### Mean nearest-neighbour distance and density of states near the Fermi level across films with (10-10) faces

This covers 8 films with (10-10) faces. For each one the table gives mean nearest-neighbour distance and density of states near the Fermi level, calculated with LDA in GPAW 26.7.0.

```
crystal,crystal structure,film,mean nearest-neighbour distance (Å),DOS within 0.2 eV of the Fermi level (states/eV per atom)
CoPd(10-10),P-3m1,4.5 Å,2.4155,1.230
ScRuGe(10-10),P-62m,5.9 Å,2.5205,0.852
MoP(10-10),–,"8 Å, P at the surface",2.3597,0.670
NiSe(10-10),NiAs type,12.5 Å,2.4077,0.637
Nb2GaC(10-10),P6_3/mmc,5.4 Å,2.2462,0.530
RbC8(10-10),P6/mmm,17.1 Å,1.5882,0.426
ZrN(10-10),NiAs type,10.9 Å,2.2129,0.394
Ta2NbC3(10-10),P-3m1,8.1 Å,2.0613,0.378
```

For density of states near the Fermi level, CoPd(10-10) is at the top with 1.230 states/eV per atom. Ta2NbC3(10-10) is at the bottom with 0.378 states/eV per atom. Density of states near the Fermi level and mean nearest-neighbour distance tend to go together. Where the density of states near the Fermi level is higher, the mean nearest-neighbour distance is usually larger too. It doesn't hold for every pair. CoPd(10-10) has a density of states near the Fermi level of 1.230 states/eV per atom and ScRuGe(10-10) one of 0.852 states/eV per atom. Still, the mean nearest-neighbour distance of CoPd(10-10) (2.4155 Å) is smaller than that of ScRuGe(10-10) (2.5205 Å). I split the table. The 3 crystals that contain carbon average 0.445 states/eV per atom in density of states near the Fermi level. The remaining ones average 0.757 states/eV per atom.